In the table, 15 crystals that contain hafnium appear with their Young's modulus and elastic constant C11. Each value was calculated with PBEsol in GPAW.

\begin{tabular}{lrrr}
\hline
crystal & structure & Young's modulus (GPa) & C11 (GPa) \\
\hline
SrHfS3 & P3m1 & 64.6 & 114.19 \\
HfV & CsCl type & 74.4 & 136.40 \\
HfH2 & I4/mmm & 96.2 & 255.67 \\
HfPt & CsCl type & 96.9 & 219.80 \\
ZrHfO4 & I-4m2 & 120.4 & 353.35 \\
HfCd2 & cubic Laves & 133.5 & 173.64 \\
HfCoBi & half-Heusler & 188.0 & 266.94 \\
HfCo3 & Cu3Au type & 226.6 & 278.26 \\
HfPbO3 & cubic perovskite & 233.3 & 359.10 \\
BaSrHf2O6 & P4/mmm & 260.3 & 361.90 \\
HfRu & CsCl type & 267.5 & 396.55 \\
HfRu2Sn & Heusler & 298.2 & 373.47 \\
HfOs & CsCl type & 323.6 & 435.65 \\
ZrHf3N4 & Pm-3m & 426.4 & 650.75 \\
Hf4C3N & Pm-3m & 485.2 & 578.53 \\
\hline
\end{tabular}

- Reading down the column, we found the highest elastic constant C11 for ZrHf3N4 (650.75 GPa) and the lowest elastic constant C11 for SrHfS3 (114.19 GPa).
- When the crystals were compared by Young's modulus and by elastic constant C11, a higher Young's modulus was mostly matched by a higher elastic constant C11.
- For HfCd2 compared with HfH2, the tendency was reversed. The Young's modulus was 133.5 GPa against 96.2 GPa, while the elastic constant C11 was 173.64 GPa against 255.67 GPa, so HfCd2 had the higher Young's modulus and still the lower elastic constant C11.
- Likewise, HfCoBi did not follow the pattern. Its Young's modulus was 188.0 GPa, higher than the 120.4 GPa of ZrHfO4, while its elastic constant C11 was 266.94 GPa and thus lower than the 353.35 GPa found for ZrHfO4.